Calculated values of mean nearest-neighbour distance and density across crystals of space group P4/mmm

We compute the mean nearest-neighbour distance and density of 8 crystals of space group P4/mmm with PET-MAD-S 1.6, using UPET, and collect the results in the table below. Unlike the other columns, the mean atomic mass is not a calculated result. It follows from the formula alone.

```
crystal,mean nearest-neighbour distance (Å),density (g/cm³),mean atomic mass (u)
NiCuHg2,2.72,13.92,130.85
ZnPtTeSe,2.72,9.46,116.76
InPd5As,2.59,10.62,103.12
BiClF2,2.37,4.23,70.61
SnPb3F12,2.07,4.48,60.52
VCr,2.51,6.89,51.47
Na2AlTlCl6,2.65,2.71,49.00
Al5InN6,1.99,5.04,27.81
```

A higher mean atomic mass mostly goes with a larger mean nearest-neighbour distance in this set. One exception is BiClF2: its mean atomic mass is higher than that of Na2AlTlCl6 (70.61 u against 49.00 u), yet its mean nearest-neighbour distance is smaller (2.37 Å against 2.65 Å).